Calculated c-axis Drude plasma energy, density and c-axis phonon-limited resistivity at 300 K of crystals of space group R-3m that contain platinum

We begin with a table of 8 crystals of space group R-3m that contain platinum, giving the c-axis Drude plasma energy, density and c-axis phonon-limited resistivity at 300 K of each as calculated with PBEsol in the unnamed program.

| crystal | c-axis Drude plasma energy (eV) | density (g/cm³) | c-axis phonon-limited resistivity at 300 K (μΩ cm) |
|---|---|---|---|
| Ta2Al3Pt | 4.169 | 11.5 | 16 |
| CoPtO2 | 0.090 | 11.8 | 1406 |
| AlPt | 8.747 | 12.6 | 3 |
| CuPt | 4.968 | 16.0 | 5 |
| AgPt | 5.470 | 16.1 | 4 |
| AuPt | 6.268 | 20.4 | 3 |
| Pt | 6.348 | 21.5 | 21 |
| PtIr | 8.973 | 22.1 | 7 |

As a general tendency, where the c-axis Drude plasma energy is higher, the density is higher too. Compare AlPt with AgPt: AlPt has the higher c-axis Drude plasma energy, 8.747 eV as against 5.470 eV, and yet its density (12.6 g/cm³) is lower than that of AgPt (16.1 g/cm³). Of all the crystals listed, PtIr has the highest density (22.1 g/cm³) and Ta2Al3Pt the lowest (11.5 g/cm³). The series CuPt 16.0 g/cm³, AgPt 16.1 g/cm³, AuPt 20.4 g/cm³ shows the density growing steadily as one element is replaced by the next one down its group.